Computed gap between filled and empty levels, maximum shift of a host atom and outward shift of the neighbours of carbon vacancies in crystals that contain oxygen

We run VASP with PBEsol on 10 carbon vacancies in crystals that contain oxygen and report their calculated gap between filled and empty levels, maximum shift of a host atom and outward shift of the neighbours in the table.

```
crystal	crystal structure	defect	gap between filled and empty levels (eV)	max. shift of a host atom (Å)	mean outward shift of neighbours (Å)
CaH2CClO3	C2/m	C vacancy, cell of 31 atoms	2.42	1.242	-0.56
CdCO3	R-3c	C vacancy, cell of 29 atoms	1.53	1.161	-0.48
CaCO3	R-3c	C vacancy, cell of 29 atoms	3.00	1.074	-0.47
Si2CSO	Cc	C vacancy, cell of 29 atoms	1.91	0.613	-0.14
CoCO3	R-3c	C vacancy, cell of 29 atoms	0.00	0.410	0.40
CaMgC2O6	R-3	C vacancy, cell of 39 atoms	0.00	0.371	-0.23
LaLuCO	R3m	C vacancy, cell of 27 atoms	0.00	0.167	0.09
CO2	P4_12_12	C vacancy, cell of 23 atoms	0.13	0.115	0.05
ScAlCO	P6_3mc	C vacancy, cell of 31 atoms	0.00	0.086	0.08
MgCO3	R-3c	C vacancy, cell of 29 atoms	0.00	0.059	-0.06
```

Where the gap between filled and empty levels is larger, the outward shift of the neighbours is usually smaller. The C vacancy in CO2 and the C vacancy in CaMgC2O6 run against this tendency: the C vacancy in CO2 has the larger gap between filled and empty levels of the two (0.13 eV against 0.00 eV), yet its outward shift of the neighbours, 0.05 Å, is larger than that of the C vacancy in CaMgC2O6, -0.23 Å. The outward shift of the neighbours reaches its maximum for the C vacancy in CoCO3 (0.40 Å) and its minimum for the C vacancy in CaH2CClO3 (-0.56 Å). The mean outward shift of the neighbours reaches -0.42 Å among the 3 crystals that contain calcium and -0.01 Å among the rest.